This data set lists the shear modulus and basal-plane phonon-limited resistivity at 300 K of 11 crystals of space group P-6m2, all calculated with PBEsol in the unnamed code.

```
crystal	shear modulus (GPa)	basal-plane phonon-limited resistivity at 300 K (μΩ cm)
V3MoN4	274.7	11
Nb5MoN6	193.9	23
Ti3MoN4	190.2	41
ZrNb2MoN4	168.9	37
TaAlMoC	130.7	16
TiNbCo6	123.1	18
NbVC2	109.7	38
Mo2SbAs	95.7	24
ZrNi6Si4	87.1	56
Cu6RhIr	39.0	18
InPd2Sb	29.8	12
```

Of all entries, ZrNi6Si4 has the highest basal-plane phonon-limited resistivity at 300 K, at 56 μΩ cm, while V3MoN4 has the lowest basal-plane phonon-limited resistivity at 300 K, at 11 μΩ cm. In this table, the shear modulus and the basal-plane phonon-limited resistivity at 300 K show no clear relation to each other.